# Calculated formation energy, density and mean nearest-neighbour distance for crystals that contain gallium

The following table gives the formation energy, density and mean nearest-neighbour distance for 15 crystals that contain gallium. These values come from r2SCAN calculations carried out in the unnamed code. The mean atomic mass follows from the formula alone and does not depend on the calculations. These calculations do not establish that every listed crystal can be made. Some are known only on paper.

```
crystal        structure  formation energy (eV/atom)  density (g/cm³)  mean atomic mass (u)  mean nearest-neighbour distance (Å)
Al5GaAs3P3          P3m1                      -0.646             3.34                    44                               2.3962
Li3AlGa2Se3S3         Cm                      -1.056             4.07                    43                               2.5248
AlGa3SbAsP2           Pm                      -0.412             4.48                    62                               2.4167
GaB2SbP2            P3m1                      -0.023             4.57                    46                               2.1220
Ca3Ga8              Immm                      -0.518             4.82                    62                               2.6903
Al2Ga4PN5             C2                      -0.726             4.85                    36                               1.9689
GaInSbAs            P3m1                      -0.290             5.51                    95                               2.6028
GaIn7Sb7P             Cm                      -0.236             5.52                   110                               2.7236
Ga7Sb6N              R3m                      -0.050             5.53                    88                               2.5028
Ga4In3Sb7            R3m                      -0.209             5.54                   105                               2.7026
Sc4Ga3InN8          P2/m                      -1.075             5.80                    38                               2.1179
V2GaC           P6_3/mmc                      -0.616             6.47                    46                               2.1804
Ga3InO6              R-3                      -1.975             6.72                    42                               1.9537
Ga4CdBi4S            R3m                      -0.158             6.80                   126                               2.6455
Cr4AlGa           P4/nmm                       0.079             6.86                    51                               2.4439
```

The highest formation energy in the set belongs to Cr4AlGa, at 0.079 eV/atom, while Ga3InO6 has the lowest formation energy, at -1.975 eV/atom. Where the formation energy is higher, the mean atomic mass is usually higher too. GaB2SbP2 departs from this trend. Its formation energy is higher than that of GaInSbAs (-0.023 eV/atom against -0.290 eV/atom), yet its mean atomic mass is lower (46 u against 95 u). Averaged over the 6 crystals that contain antimony, the formation energy is -0.203 eV/atom, against -0.743 eV/atom for the other crystals.